### Results for sheets that contain oxygen: band gap and electron affinity

In the table, calculated values of the band gap and electron affinity are given for 10 sheets that contain oxygen. The calculations were performed with GPAW at the HSE06@PBE level. Prior to these calculations, the structures were relaxed with r2SCAN+D3(BJ).

| crystal | form | band gap (eV) | electron affinity (eV) |
|---|---|---|---|
| AlClO | 3 layers | 7.46 | 1.413 |
| As2O3 | single layer | 5.34 | 1.472 |
| CdMoTeO6 | 2 layers | 4.57 | 4.290 |
| TeSeO6 | single layer | 4.45 | 6.060 |
| SnO2 | single layer | 4.42 | 5.237 |
| MgCdH4O4 | 2 layers | 4.10 | 1.281 |
| PtO2 | single layer | 3.28 | 4.829 |
| BiBrO | 2 layers | 3.15 | 4.613 |
| AgBiCl2O | single layer | 2.58 | 3.464 |
| BiIO | 3 layers | 2.30 | 4.527 |

From the values obtained, no clear connection between the electron affinity and the band gap is found. For the 3 entries that contain bismuth, the band gap averages 2.68 eV. The remaining entries average 4.80 eV. Among the crystals listed, the band gap is largest for AlClO, at 7.46 eV, and smallest for BiIO, at 2.30 eV.